Table of formation energy, elastic constant C13 and minimum direct gap for a set of crystals of space group P-3m1

For 11 crystals of space group P-3m1, the formation energy, elastic constant C13 and minimum direct gap have been calculated with rVV10, using the unnamed code. The results are collected in the table below.

| crystal | formation energy (eV/atom) | C13 (GPa) | minimum direct gap (eV) |
|---|---|---|---|
| Sc2Ge2S5 | -1.28 | 21.95 | 1.08 |
| Sc2Ge2Se5 | -1.01 | 22.01 | 0.84 |
| WTeSe | -0.19 | 13.97 | 1.20 |
| V2Pd3S8 | -0.68 | 15.05 | 1.26 |
| CdGe2Br6 | -0.96 | 12.54 | 2.10 |
| ZrSn3Se8 | -0.55 | 17.39 | 0.68 |
| CdGe2Cl6 | -1.10 | 14.15 | 2.64 |
| MoTeSe | -0.36 | 14.01 | 1.13 |
| Ge2Sb2Te5 | -0.11 | 24.56 | 0.37 |
| MgGe2Br6 | -1.18 | 11.29 | 2.24 |
| HgGe2Br6 | -0.81 | 13.17 | 1.73 |

Among all entries, the elastic constant C13 is highest for Ge2Sb2Te5, with 24.56 GPa, and lowest for MgGe2Br6, with 11.29 GPa. The table shows a tendency for the elastic constant C13 to decrease as the minimum direct gap increases, though not without exceptions. One departure from the trend concerns CdGe2Cl6 and HgGe2Br6. With a minimum direct gap of 2.64 eV, CdGe2Cl6 lies above HgGe2Br6 at 1.73 eV, but its elastic constant C13, 14.15 GPa, is higher than that of HgGe2Br6, 13.17 GPa. A distinction can be drawn between the 3 crystals that contain bromine, with a mean elastic constant C13 of 12.33 GPa, and the rest, with 17.89 GPa.